Density of states near the Fermi level and maximum atomic spin moment for a set of films with (0001) faces

For 6 films with (0001) faces, density of states near the Fermi level and maximum atomic spin moment were computed with VASP 6.6.1 at the PBE level and are collected below.

| crystal | crystal structure | film | DOS within 0.2 eV of the Fermi level (states/eV per atom) | max. spin moment of an atom (μB) |
|---|---|---|---|---|
| Co(0001) | P6_3/mmc | 4.0 Å | 0.82 | 1.7 |
| Co3Cu2(0001) | – | 10 Å, Cu at the surface | 0.86 | 1.7 |
| NiIr2(0001) | – | 13 Å, Ir at the surface | 1.46 | 0.5 |
| CuPdRh(0001) | – | 14 Å, Cu at the surface | 1.53 | 0.5 |
| Ni(0001) | hcp | 4.1 Å | 1.92 | 0.7 |
| PdPtRh(0001) | – | 14 Å, Pt at the surface | 2.02 | 0.1 |

The data show a tendency for density of states near the Fermi level to be lower where maximum atomic spin moment is larger. For Ni(0001) and NiIr2(0001), the trend is reversed: 0.7 μB against 0.5 μB in maximum atomic spin moment, but 1.92 states/eV per atom against 1.46 states/eV per atom in density of states near the Fermi level, so the density of states near the Fermi level of Ni(0001) is higher.